For 14 crystals that contain hafnium, the table gives the formation energy, density and mean nearest-neighbour distance as PBEsol calculations in VASP yield them.

| crystal | structure | formation energy (eV/atom) | density (g/cm³) | mean nearest-neighbour distance (Å) |
|---|---|---|---|---|
| Zr2Hf4SiGeO16 | P-4m2 | −3.1271 | 7.16 | 1.8632 |
| HfTiTa2O8 | Immm | −3.0408 | 8.55 | 2.0174 |
| Hf2TiO6 | Immm | −3.3609 | 9.16 | 2.1115 |
| Hf2Ti3N5 | Immm | −1.9415 | 9.29 | 2.1356 |
| BaCaHf2O6 | Imm2 | −3.4598 | 7.74 | 2.1549 |
| HfTiTaN3 | P-3m1 | −1.6638 | 11.95 | 2.1715 |
| Hf2TaNi2Si3 | Cm | −0.8755 | 10.66 | 2.4065 |
| HfPt4Si3 | Pm | −0.7643 | 13.51 | 2.4213 |
| Hf2P2S | P-3m1 | −0.8785 | 8.51 | 2.5697 |
| ZrHfSe4 | Cmmm | −1.1811 | 6.33 | 2.6142 |
| HfTiSi2 | Pmmm | −0.5564 | 7.55 | 2.6867 |
| Hf2MnNi | P4/mmm | −0.3559 | 12.84 | 2.6930 |
| HfTi3 | Imm2 | 0.0339 | 7.46 | 2.8817 |
| ZrHf | CsCl type | 0.1154 | 10.42 | 3.0338 |

As a rule, the crystals with the higher formation energy also show the larger mean nearest-neighbour distance. HfTiTa2O8 and BaCaHf2O6 run against this trend: HfTiTa2O8 has the higher formation energy (−3.0408 eV/atom against −3.4598 eV/atom), yet its mean nearest-neighbour distance is smaller, 2.0174 Å against 2.1549 Å. ZrHf has the largest mean nearest-neighbour distance in the table, 3.0338 Å, and Zr2Hf4SiGeO16 the smallest, 1.8632 Å.